### Computed values of bulk modulus, transverse speed of sound, shear modulus and mean nearest-neighbour distance for crystals of space group Pmmm

The following table contains calculated bulk modulus, transverse speed of sound, shear modulus and mean nearest-neighbour distance for 20 crystals of space group Pmmm. The calculations used PBEsol as implemented in VASP.

```
crystal      bulk modulus (GPa)  transverse speed of sound (km/s)  shear modulus (GPa)  mean nearest-neighbour distance (Å)
HfNbB4                      284                             5.093                  240                               2.0125
Si3GeO8                     278                             6.253                  187                               1.7867
Zr2CN                       251                             5.043                  179                               2.2870
NbCoIrRu                    301                             3.429                  160                               2.6601
YSc2InN4                    191                             4.487                  118                               2.2928
Ti2SiSnO8                   227                             4.722                  111                               1.9023
TaNbO4                      262                             3.582                  103                               2.0101
FeNi2Pt                     231                             2.631                   89                               2.4973
Fe2CoNi                     188                             2.932                   76                               2.4723
Co3Ag                       180                             2.710                   72                               2.4011
NiCuPd4Sn2                  173                             2.347                   60                               2.6847
TiCu2Mo                     179                             2.665                   60                               2.5832
Ta2CoNi                     235                             2.000                   58                               2.6565
ZnAgPt2                     195                             1.784                   50                               2.7077
Ag3Pt                       153                             1.824                   45                               2.8023
Mg3CdTe2Se2                  58                             2.560                   34                               2.8463
TiPtSi2                     177                             1.961                   34                               2.5945
Pb4SeS3                      58                             2.019                   32                               2.9571
Pb4TeSe2S                    53                             1.873                   29                               3.0165
Sn4TeSe2S                    55                             2.014                   25                               2.9356
```

The bulk modulus is highest for NbCoIrRu, at 301 GPa, and lowest for Pb4TeSe2S, at 53 GPa. Where the shear modulus is higher, the bulk modulus is mostly higher too.

YSc2InN4 and Ta2CoNi are one exception. YSc2InN4 has the higher shear modulus of the two, 118 GPa compared with 58 GPa, while its bulk modulus, 191 GPa, is lower than that of Ta2CoNi, 235 GPa. The 4 crystals in the table that contain selenium differ in mean bulk modulus from the others: 56 GPa compared with 219 GPa.